## Calculated Poisson's ratio, Young's modulus, Debye temperature and band gap for crystals that contain selenium

Below you'll find Poisson's ratio, Young's modulus, Debye temperature and band gap for 13 crystals that contain selenium. These are calculated values (PBEsol, run in the unnamed code).

```
crystal     structure  Poisson's ratio  Young's modulus (GPa)  elastic Debye temperature (K)  band gap (eV)
CdSnSe2           R3m           0.3534                   36.3                         168.53           0.52
HgSe         wurtzite           0.3746                   38.4                         144.37           0.00
La2Se3          P-3m1           0.3566                   44.2                         181.01           1.68
GaCd2AgSe4      I-42m           0.3619                   46.2                         194.82           0.32
In4Se3S            Pm           0.2494                   48.4                         202.35           0.38
In4GeSb2Se      I-42m           0.3037                   51.8                         198.32           0.00
MgCr4CdSe8      F-43m           0.3486                   67.5                         259.40           0.43
Zn4TeSe2S        P3m1           0.3069                   72.1                         268.67           0.35
Zn3TeSeS         P3m1           0.3039                   72.6                         270.05           0.25
GeSn5Se6         C2/m           0.2564                   82.7                         259.24           0.00
Mg6Te5Se         C2/m           0.2285                   84.0                         301.42           0.52
Ca3GeSe4         Pmmm           0.2401                   85.0                         320.53           1.36
LaSe        rock salt           0.3044                   91.2                         253.70           0.00
```

The highest Poisson's ratio here belongs to HgSe, at 0.3746. The lowest Poisson's ratio belongs to Mg6Te5Se, at 0.2285. Crystals with a higher Debye temperature mostly have a lower Poisson's ratio, though not in every case. One exception is MgCr4CdSe8 compared with In4GeSb2Se: the Debye temperature of MgCr4CdSe8 is higher (259.40 K against 198.32 K), but its Poisson's ratio is higher, at 0.3486 against 0.3037. The same thing happens with Zn4TeSe2S and In4Se3S. The Debye temperature of Zn4TeSe2S is higher than that of In4Se3S (268.67 K vs. 202.35 K), yet its Poisson's ratio is higher (0.3069 vs. 0.2494). With 259.40 K and 259.24 K, MgCr4CdSe8 and GeSn5Se6 are almost level in Debye temperature. Their Poisson's ratio is another matter: 0.3486 against 0.2564. The 3 crystals that contain cadmium have a mean Poisson's ratio of 0.3546. The rest come to 0.2924.